Calculated work function and density of states near the Fermi level for films that contain silicon

For 8 films that contain silicon, the work function and density of states near the Fermi level were calculated with RPBE using SIESTA, and the results are given below. Before these calculations, the structures had been relaxed with LDA.

```
crystal	crystal structure	film	work function (eV)	DOS within 0.2 eV of the Fermi level (states/eV per atom)
NiIr2Si6(100)	Immm	7.8 Å	4.65	0.4
Ni2SiGe(100)	P2_1	9.1 Å	4.35	0.4
TiTaSi4(010)	P2_1/m	7.1 Å	4.10	0.4
NiPdSiGe(010)	Pmc2_1	17.7 Å	3.98	0.4
VSi2(001)	–	10 Å, V at the surface	3.96	0.8
Ta2V3Si10(001)	–	10 Å, Ta at the surface	3.58	0.6
Nb2V3Si10(001)	–	10 Å, Nb at the surface	3.40	0.6
Hf2V3Si10(001)	–	10 Å, Hf at the surface	2.61	0.6
```

A higher density of states near the Fermi level generally went together with a smaller work function. VSi2(001) was an exception when compared with Nb2V3Si10(001). Its density of states near the Fermi level was higher, 0.8 states/eV per atom against 0.6 states/eV per atom, and yet its work function was larger, 3.96 eV against 3.40 eV. Of the entries, 4 contain vanadium. Their mean work function was 3.39 eV, compared with 4.27 eV for the others. The calculated work function was largest for NiIr2Si6(100) (4.65 eV) and smallest for Hf2V3Si10(001) (2.61 eV).